Calculated values of the formation energy, band gap and maximum zone-centre phonon frequency without LO shift are presented for 14 crystals that contain sulfur. The calculations were carried out with the unnamed code at the r2SCAN level.

| crystal | structure | formation energy (eV/atom) | band gap (eV) | max. phonon at Γ, no LO shift (cm⁻¹) |
|---|---|---|---|---|
| Cd4TeSe2S | P3m1 | -0.703 | 0.5 | 271.8 |
| CdHg2SeS2 | Cmc2_1 | -0.416 | 0.3 | 278.1 |
| Zn3TeSeS | Imm2 | -0.760 | 1.6 | 280.5 |
| Zn2CdTe2S | Cm | -0.644 | 1.2 | 291.5 |
| Zn5Te2Se2S | R3m | -0.715 | 0.9 | 313.9 |
| In2CuAgS4 | I-4 | -0.621 | 0.4 | 319.3 |
| Zn3CdSe2S2 | R3m | -0.868 | 1.8 | 334.2 |
| LaLuS3 | Pnma | -2.474 | 2.6 | 349.6 |
| Mg2GeSnS6 | R3 | -0.849 | 1.5 | 361.2 |
| Nb4Se3S | P-6m2 | -0.805 | 0.0 | 369.9 |
| Mg3TeS2 | P3m1 | -1.401 | 1.9 | 376.7 |
| HfSnS4 | I-4 | -0.934 | 1.9 | 387.8 |
| MgZn4S5 | I-4m2 | -1.124 | 2.9 | 411.1 |
| Sr6CSN2 | P4/mmm | -0.487 | 0.3 | 475.7 |

- A higher formation energy is, for the most part, accompanied by a smaller band gap.
- Comparing Zn2CdTe2S with Nb4Se3S illustrates a departure from the trend. With a formation energy of -0.644 eV/atom against -0.805 eV/atom, Zn2CdTe2S might be expected to follow the pattern, yet its band gap of 1.2 eV is larger than the 0.0 eV found for Nb4Se3S.
- Values of the band gap range from 0.0 eV for Nb4Se3S to 2.9 eV for MgZn4S5.
- Averaged over the 3 crystals that contain magnesium, the band gap is 2.1 eV. For the other crystals the mean is 1.0 eV.

Calculations of this kind do not establish whether all of these crystals can be synthesised, and some exist only on paper.